## Crystals of space group P-4m2 that contain nitrogen: formation energy and lattice parameter a

I ran SCAN calculations in VASP for 8 crystals of space group P-4m2 that contain nitrogen, and the table collects the resulting formation energy and lattice parameter a.

```
crystal,formation energy (eV/atom),a (Å)
B2AsN,0.0030,2.985
InBN2,-0.1016,2.927
Ga3InN4,-0.4547,3.257
InAlN2,-0.8227,3.285
ScBN2,-0.8672,2.928
ScInN2,-0.9816,3.509
ScGaN2,-1.1640,3.317
Y2AlInN4,-1.1740,3.718
```

Y2AlInN4 has the largest lattice parameter a here (3.718 Å), while InBN2 sits at the other end with 2.927 Å. As a rule of thumb, the formation energy and the lattice parameter a pull in opposite directions here: where the formation energy is higher, the lattice parameter a tends to be smaller. The tendency does not hold for Ga3InN4 compared with ScBN2. Although the formation energy of Ga3InN4 is higher (−0.4547 eV/atom against −0.8672 eV/atom), its lattice parameter a, 3.257 Å, is larger than the 2.928 Å of ScBN2. The 3 crystals that contain boron average 2.947 Å in lattice parameter a. The remaining ones average 3.417 Å.